We calculated the elastic constant C12, elastic constant C33 and minimum optical phonon frequency of 8 crystals that contain fluorine with SevenNet-0 as implemented in SevenNet 0.13.0, and the table that follows reports the values obtained.

```
crystal   structure  C12 (GPa)  C33 (GPa)  min. optical phonon at Γ (cm⁻¹)
NaIF2          R-3m      16.84      151.9                              -67
RbNaBeF4       P6_3      20.03       46.4                               43
AgHF2          R-3m      31.81       59.9                              105
Ag3Br2F       P-3m1      47.90       47.5                               17
SrZrS2F2       P4mm      58.42      184.6                               64
YAgF4          R-3m      60.68       74.6                               61
ScAgF4         R-3m      81.28       95.0                               70
LuYO2F2         R3m     100.62      187.6                              111
```

Within the table, LuYO2F2 has the highest minimum optical phonon frequency, at 111 cm⁻¹, while NaIF2 has the lowest, at -67 cm⁻¹. The elastic constant C12 and the minimum optical phonon frequency broadly rise together: crystals whose elastic constant C12 is higher usually also have a higher minimum optical phonon frequency. One pair that departs from this trend is YAgF4 and AgHF2. Although the elastic constant C12 of YAgF4 is higher (60.68 GPa compared with 31.81 GPa), its minimum optical phonon frequency of 61 cm⁻¹ is lower than the 105 cm⁻¹ found for AgHF2. The phonon frequencies are listed in the table below, and any negative value in it is to be read as an imaginary frequency. An imaginary frequency indicates that the structure, as computed, is not stable in this form.